Table of work function and density of states near the Fermi level for films that contain platinum

The data set covers 10 films that contain platinum. Their work function and density of states near the Fermi level are computed values, from BLYP calculations run in SIESTA. Before these calculations, all geometries had been optimised using PBEsol.

| crystal | crystal structure | film | work function (eV) | DOS within 0.2 eV of the Fermi level (states/eV per atom) |
|---|---|---|---|---|
| Li2Pt3B(001) | P4_332 | 10.1 Å | 3.854 | 0.26 |
| BaPtAs(001) | P2_13 | 6.7 Å | 2.713 | 0.33 |
| PtSi(001) | Pnma | 8.9 Å | 4.354 | 0.40 |
| PdPtGe2(010) | Pmc2_1 | 18.4 Å | 4.304 | 0.42 |
| La3Sc2Pt10Si5Ge5(010) | – | 11 Å, Sc at the surface | 3.986 | 0.52 |
| CuPt(10-10) | R-3m | 3.9 Å | 5.018 | 0.78 |
| FeNi2Pt(110) | Imma | 6.3 Å | 4.720 | 0.93 |
| MnFe3NiPt(110) | P4mm | 5.4 Å | 4.118 | 1.15 |
| VPt3(111) | Cu3Au type | 8.9 Å | 4.733 | 1.18 |
| CoNiPt2(110) | Pmmm | 8.6 Å | 4.745 | 1.20 |

The values of work function span from 2.713 eV (BaPtAs(001)) up to 5.018 eV (CuPt(10-10)). There is a broad tendency for a larger work function to go with a higher density of states near the Fermi level. PtSi(001) and La3Sc2Pt10Si5Ge5(010) go against this tendency. The work function of PtSi(001) is larger (4.354 eV compared with 3.986 eV), but its density of states near the Fermi level, at 0.40 states/eV per atom, is lower than the 0.52 states/eV per atom of La3Sc2Pt10Si5Ge5(010).